### Calculated maximum shift of a host atom, outward shift of the neighbours and defect formation energy for point defects in crystals that contain selenium

Calculations with PBE+D3(BJ) in VASP gave the maximum shift of a host atom, outward shift of the neighbours and defect formation energy of the 13 point defects in crystals that contain selenium listed here.

```
crystal      crystal structure                                                                       defect  max. shift of a host atom (Å)  mean outward shift of neighbours (Å)  defect formation energy (eV)
NbMoSe2S2                P-6m2                                           S-on-Se antisite, cell of 24 atoms                          0.025                                 −0.02                        −0.452
ZrHfSe3S                  P3m1                                           Se-on-S antisite, cell of 24 atoms                          0.034                                  0.03                         0.505
In4TeSe2S                 P3m1                            Te-on-Se antisite (site 1 of 2), cell of 32 atoms                          0.066                                  0.06                         0.482
Mo2SeS3                  P-3m1                                    S vacancy (site 1 of 3), cell of 35 atoms                          0.082                                 −0.01                         3.330
Pt2Se3S                     Pm                                                  S vacancy, cell of 23 atoms                          0.091                                  0.01                         2.076
VWSe2S2                  P-6m2                                                 Se vacancy, cell of 23 atoms                          0.101                                 −0.08                         2.855
Al2TeSe                    R3m                                          Te-on-Se antisite, cell of 28 atoms                          0.136                                  0.12                         0.619
WMoSe2S2                  P3m1                                           Se-on-W antisite, cell of 24 atoms                          0.142                                  0.07                         5.493
Sb2TeSe2                   R3m  Sb-on-Te antisite, +2% biaxial strain in the (0001) plane, cell of 35 atoms                          0.153                                 −0.13                         0.689
BiSb3Te4Se2                R3m                            Se-on-Sb antisite (site 3 of 3), cell of 30 atoms                          0.187                                 −0.03                         1.223
Al2SeS                   P-6m2                                          Al-on-Se antisite, cell of 32 atoms                          0.409                                  0.34                         4.121
TaNb3Se8                  P3m1                                   Se vacancy (site 2 of 8), cell of 35 atoms                          0.638                                  0.28                         2.933
ZrSnSe4                   P2/m                                                 Sn vacancy, cell of 23 atoms                          0.790                                 −0.31                         3.131
```

Of the crystals listed, the Al-on-Se antisite in Al2SeS had the largest outward shift of the neighbours, 0.34 Å, and the Sn vacancy in ZrSnSe4 had the smallest outward shift of the neighbours, −0.31 Å. The defect formation energy and the outward shift of the neighbours showed no evident connection among these crystals.